Calculated band gap and effective electron mass are given here for 9 crystals that contain oxygen. The method is HSE06+D3(BJ), and the program is the unnamed code. Mean atomic masses come from the chemical formula alone.

| crystal | structure | band gap (eV) | mean atomic mass (u) | electron mass (mₑ) |
|---|---|---|---|---|
| AlGa2InO6 | Cm | 4.15 | 37.72 | 0.3 |
| Nb2O5 | C2/m | 3.79 | 37.97 | 0.6 |
| H4C9N2O | C2/m | 2.85 | 9.76 | 1.4 |
| PH13C16O2 | P-1 | 1.81 | 8.38 | 2.2 |
| H4C4NO | C2/c | 3.62 | 8.21 | 2.3 |
| HC5SIO | P2_1/c | 1.78 | 26.22 | 2.4 |
| V2O5 | P-1 | 3.56 | 25.98 | 3.3 |
| PH2C8OF3 | P-1 | 2.15 | 13.47 | 3.4 |
| H3C8NOF2 | P2_1/c | 1.69 | 11.14 | 4.7 |

The effective electron mass ranges from 0.3 mₑ for AlGa2InO6 to 4.7 mₑ for H3C8NOF2. A larger effective electron mass mostly goes with a smaller band gap. This is a tendency, not a strict rule. Compare V2O5 with PH13C16O2. The effective electron mass of V2O5 is larger: 3.3 mₑ against 2.2 mₑ. The band gap of V2O5 is larger: 3.56 eV against 1.81 eV. In the table, 6 crystals contain carbon. Their mean effective electron mass is 2.7 mₑ, against 1.4 mₑ for the rest.